This section collects maximum gap near the Fermi level and maximum atomic spin moment for 11 point defects in crystals that contain aluminium. The values are results of HSE06@PBE calculations carried out with GPAW. These calculations start from structures that had previously been relaxed with PBE.

```
crystal,crystal structure,defect,max. gap near the Fermi level (eV),max. spin moment of an atom (μB)
KAlMo2O8,P-3m1,"Mo interstitial, cell of 37 atoms",2.553,1.7
Al2SiO5,P-1,"Si vacancy (site 2 of 2), cell of 31 atoms",4.096,0.5
AlGa2InO6,Cm,"Ga vacancy (site 2 of 2), cell of 29 atoms",1.337,0.5
AlIn3O6,R3,"In vacancy (site 1 of 3), cell of 39 atoms",1.334,0.3
AlTlF4,I4/mcm,"Ge-doped, cell of 24 atoms",2.793,0.3
Al2P3H3O9,P6_3/m,"N-doped, cell of 34 atoms",3.998,0.3
YAlO3,R3,16.7% P,2.477,0.3
LiAlW2O8,P2,"Al interstitial, cell of 25 atoms",2.462,0.2
YAl3N4,P3m1,"C-doped, cell of 32 atoms",1.546,0.2
AlN,wurtzite,"H interstitial, cell of 49 atoms",3.873,0.1
Al5GaN6,Cm,"Al interstitial, cell of 37 atoms",1.476,0.1
```

For these crystals, knowing the maximum atomic spin moment says little about the maximum gap near the Fermi level. The maximum gap near the Fermi level ranges from 1.334 eV for the In vacancy in AlIn3O6 to 4.096 eV for the Si vacancy in Al2SiO5.